# Elastic constant C11 and density for a set of crystals of space group P-3m1 that contain sulfur

The table lists the elastic constant C11 and density of 11 crystals of space group P-3m1 that contain sulfur, calculated with PET-MAD-S 1.6+D3(BJ) in UPET 0.3.1.

| crystal | C11 (GPa) | density (g/cm³) |
|---|---|---|
| WSeS | 222.1 | 8.451 |
| MoSeS | 184.4 | 5.952 |
| Pt3SnS8 | 166.4 | 6.762 |
| PtSn3S8 | 142.7 | 5.149 |
| Hf3Se2S4 | 131.6 | 6.511 |
| TiSn2Se2S4 | 124.8 | 4.624 |
| ZrSn3S8 | 123.4 | 4.243 |
| HfSnSe2S2 | 123.3 | 5.971 |
| Ga2SeS | 109.9 | 4.550 |
| LiSbS2 | 97.4 | 3.992 |
| In2SeS | 73.8 | 5.086 |

The elastic constant C11 and the density tend to increase together: crystals with a higher elastic constant C11 mostly have a higher density. This does not hold for ZrSn3S8 and In2SeS: ZrSn3S8 has the higher elastic constant C11 of the two, 123.4 GPa compared with 73.8 GPa, while its density of 4.243 g/cm³ is lower than the 5.086 g/cm³ of In2SeS.

The same kind of exception occurs for MoSeS and Hf3Se2S4. Although MoSeS has the higher elastic constant C11 of the two (184.4 GPa against 131.6 GPa), its density is lower: 5.952 g/cm³ against 6.511 g/cm³. With 222.1 GPa, WSeS has the highest elastic constant C11 in the table, while In2SeS has the lowest, 73.8 GPa.